Table of effective electron mass, formation energy and mean nearest-neighbour distance for crystals of space group I-4 that contain oxygen

Using the unnamed code with r2SCAN, we computed effective electron mass, formation energy and mean nearest-neighbour distance for 10 crystals of space group I-4 that contain oxygen. The values follow. Unlike the other columns, the mean atomic mass follows from the formula alone.

```
crystal    electron mass (mₑ)  formation energy (eV/atom)  mean atomic mass (u)  mean nearest-neighbour distance (Å)
Hf2NbAlO8               1.541                      -3.408                  50.4                                 1.89
ZrHfNbVO8               1.420                      -3.245                  45.1                                 1.95
AgSnBO4                 0.348                      -1.582                  43.1                                 1.67
HfZn4SiO8               0.359                      -2.277                  42.6                                 1.83
LiPbBO4                 0.612                      -1.805                  41.3                                 1.63
ScSbO4                  1.295                      -2.192                  38.5                                 1.88
Zn4SiSnO8               0.293                      -1.884                  38.3                                 1.83
Zr2NbVO8                1.418                      -3.237                  37.9                                 1.95
Sc2TaVO8                3.419                      -3.271                  37.5                                 1.87
BeSeO4                  0.733                      -1.429                  25.3                                 1.63
```

Where the formation energy is higher, the mean nearest-neighbour distance is usually smaller. An exception: Zr2NbVO8 has the higher formation energy (-3.237 eV/atom against -3.271 eV/atom for Sc2TaVO8) but a larger mean nearest-neighbour distance (1.95 Å against 1.87 Å).